The table below gives the outward shift of the neighbours and defect formation energy of 9 point defects in crystals that contain yttrium. All values were obtained from PBEsol calculations carried out in VASP.

| crystal | crystal structure | defect | mean outward shift of neighbours (Å) | defect formation energy (eV) |
|---|---|---|---|---|
| Y3Al2InN6 | P31m | Al vacancy, cell of 35 atoms | 0.4 | 8.28 |
| LaYO3 | P3m1 | La vacancy, cell of 29 atoms | 0.3 | 12.61 |
| LaYAl2O6 | Imm2 | Y vacancy, cell of 39 atoms | 0.2 | 12.26 |
| YSc4GaN6 | P2/m | N vacancy (site 3 of 4), cell of 23 atoms | 0.1 | 3.93 |
| Y3Au3Sb4 | I-43d | Au-on-Sb antisite, cell of 40 atoms | 0.1 | 1.29 |
| YNiBi | I-4m2 | Ni-on-Bi antisite, +2% biaxial strain in the (001) plane, cell of 24 atoms | 0.0 | 3.48 |
| YScInN3 | Imm2 | Sc-on-In antisite, cell of 30 atoms | -0.1 | -4.38 |
| YRu2Si2 | I4/mmm | Ru vacancy, cell of 24 atoms | -0.1 | 2.50 |
| CsYCdSe3 | Cmcm | Se vacancy (4-fold site), cell of 35 atoms | -0.2 | 2.38 |

At 12.61 eV, the defect formation energy of the La vacancy in LaYO3 is the highest in the set. The lowest value, -4.38 eV, belongs to the Sc-on-In antisite in YScInN3. The defect formation energy and the outward shift of the neighbours broadly increase together across the table. The comparison of the Ru vacancy in YRu2Si2 with the Au-on-Sb antisite in Y3Au3Sb4 runs counter to this trend. Although the Ru vacancy in YRu2Si2 has the higher defect formation energy of the two (2.50 eV against 1.29 eV), its outward shift of the neighbours is smaller (-0.1 Å against 0.1 Å). The defects are neutral, and their energies are for atoms exchanged with the pure elements.